**Calculated change in volume per atom and distance to the site's neighbours for point defects in crystals that contain sulfur**

The change in volume per atom and distance to the site's neighbours given here for 8 point defects in crystals that contain sulfur are results of PET-MAD-S 1.6+D3(BJ) calculations carried out with UPET.

\begin{tabular}{lrrrr}
\hline
crystal & crystal structure & defect & change in volume (\%) & mean distance to neighbours (Å) \\
\hline
W2Se3S & P3m1 & 12.5\% Bi & 4.380 & 2.7571 \\
TiS3 & P2\_1/m & 25\% Sc & 2.391 & 2.6056 \\
Mo4Se3S5 & P3m1 & 20\% As & 1.365 & 2.5977 \\
Mg3Zn3SeS5 & P3m1 & Hg-doped, cell of 36 atoms & 1.567 & 2.5960 \\
NbS3 & P-1 & Mo-doped, cell of 32 atoms & -0.585 & 2.5189 \\
WMoSe2S2 & Pm & 12.5\% Cl & -0.924 & 2.4809 \\
Mo2TeSe2S & P3m1 & Cl-doped, +1.6\% biaxial strain in the (0001) plane, cell of 24 atoms & -0.867 & 2.4679 \\
GeSeS & P3m1 & N-doped, cell of 27 atoms & -2.151 & 1.9469 \\
\hline
\end{tabular}

Where the distance to the site's neighbours is larger, the change in volume per atom is usually larger too. An exception is Mo4Se3S5 with 20% As: its distance to the site's neighbours is larger than that of Hg-doped Mg3Zn3SeS5 (2.5977 Å against 2.5960 Å), yet its change in volume per atom is smaller (1.365 % against 1.567 %). A distance to the site's neighbours of 2.7571 Å is calculated for W2Se3S with 12.5% Bi, the largest value in the table. The smallest, 1.9469 Å, belongs to N-doped GeSeS.